## Computed elastic constant C44, volume per atom, band gap and Young's modulus for a set of crystals that contain arsenic

This table contains calculated elastic constant C44, volume per atom, band gap and Young's modulus for 11 crystals that contain arsenic. Method: WC. Code: SIESTA 5.4.2.

```
crystal     structure  C44 (GPa)  volume per atom (Å³)  band gap (eV)  Young's modulus (GPa)
LaYBe3As4       P-6m2      25.80                22.339            0.0                   86.4
Li3As        P6_3/mmc      23.99                16.154            0.7                   77.6
Zn2AsI            R3m       8.28                26.960            0.3                   40.7
Y2Be3As4        P-6m2      24.30                21.209            0.0                   87.5
Al2SbAs           R3m      29.83                26.279            0.5                   85.0
B2SbAs           P3m1      81.45                16.104            0.7                  229.0
MgGeAs2         I-42d      34.53                25.271            0.5                   62.2
Ca3AsN          Pm-3m      51.63                20.908            0.7                  132.3
Cs2AgAsBr6      Fm-3m       9.48                31.964            0.6                   33.1
AlInAs2         I-42d      43.18                25.636            0.8                   84.1
AlGa2As3        I-4m2      52.51                23.146            0.8                  103.5
```

The Young's modulus is highest for B2SbAs and lowest for Cs2AgAsBr6, at 229.0 GPa and 33.1 GPa respectively. The table shows a broad positive relation between Young's modulus and elastic constant C44: a higher Young's modulus usually accompanies a higher elastic constant C44. An exception is Y2Be3As4: its Young's modulus is higher than that of MgGeAs2 (87.5 GPa against 62.2 GPa), yet its elastic constant C44 is lower (24.30 GPa against 34.53 GPa).